Values of minimum direct gap and effective electron mass for 6 crystals of three elements are given below. They were calculated with Quantum ESPRESSO at the PBE level. Relaxation of the structures was done earlier with PBE+D3(BJ), not with the method used here.

```
crystal  structure  minimum direct gap (eV)  electron mass (mₑ)
LiBiBr4       C2/m                     2.54                0.56
Al2SeS         R3m                     2.38                0.49
PtSnS4        P2/m                     1.07                0.45
LiInO2      P4/nmm                     1.26                0.43
LiBiI4        C2/m                     2.03                0.41
Zn2SO4        P2/c                     3.18                0.40
```

No clear link between the effective electron mass and the minimum direct gap is seen here. For Zn2SO4 the minimum direct gap is 3.18 eV, the largest value here. For PtSnS4 it is 1.07 eV, the smallest value.